## Minimum direct gap and ionisation energy in films with (100) faces, calculated values

The minimum direct gap and ionisation energy of 16 films with (100) faces are given below. Each value is a calculated result. The calculations used HSE06@PBE in GPAW 26.7.0. The crystal structures were relaxed beforehand with PBEsol.

| crystal | crystal structure | film | minimum direct gap (eV) | ionisation energy (eV) |
|---|---|---|---|---|
| RbGeCl3(100) | P2_1/m | 5.5 Å | 4.912 | 7.0 |
| Mg3Se2S(100) | I-4m2 | 4.1 Å | 4.076 | 6.8 |
| In3AsP2(100) | I-4m2 | 8.4 Å | 1.723 | 5.4 |
| CdPb3Te4(100) | C2/m | 14.6 Å | 1.149 | 4.3 |
| BaIF(100) | P4/nmm | 13.8 Å | 4.583 | 5.8 |
| Ga2O3(100) | – | 12 Å, Ga at the surface | 3.969 | 8.4 |
| InAlN2(100) | Pmn2_1 | 6.6 Å | 2.422 | 6.4 |
| AlGa2P3(100) | I-4m2 | 3.9 Å | 2.913 | 6.2 |
| MgGeO3(100) | Pnma | 7.7 Å | 3.682 | 7.9 |
| SiGeO4(100) | P-42_1m | 4.3 Å | 4.993 | 10.0 |
| K2PtH4(100) | I4/mmm | 8.5 Å | 3.949 | 5.9 |
| Al2In2S5O(100) | C2 | 18.1 Å | 1.828 | 6.3 |
| Zn2HgSeS2(100) | Imm2 | 7.9 Å | 2.554 | 6.4 |
| AlIn2As3(100) | I-4m2 | 8.4 Å | 1.687 | 5.3 |
| HfO2(100) | Pca2_1 | 7.8 Å | 5.928 | 8.4 |
| LiZnPS4(100) | I-4 | 14.3 Å | 3.893 | 7.0 |

Crystals with a larger minimum direct gap mostly have a higher ionisation energy as well. This is a tendency, not a strict rule. An exception: BaIF(100) has a minimum direct gap of 4.583 eV, above the 3.682 eV of MgGeO3(100). Its ionisation energy, 5.8 eV, is lower than the 7.9 eV of MgGeO3(100).

Compare also K2PtH4(100) with InAlN2(100). The minimum direct gap is larger for K2PtH4(100), at 3.949 eV against 2.422 eV. The ionisation energy does not follow. For K2PtH4(100) it is 5.9 eV, and for InAlN2(100) it is 6.4 eV, so it is lower for K2PtH4(100). The mean ionisation energy is 8.2 eV for the 5 crystals that contain oxygen. It is 6.0 eV for the others.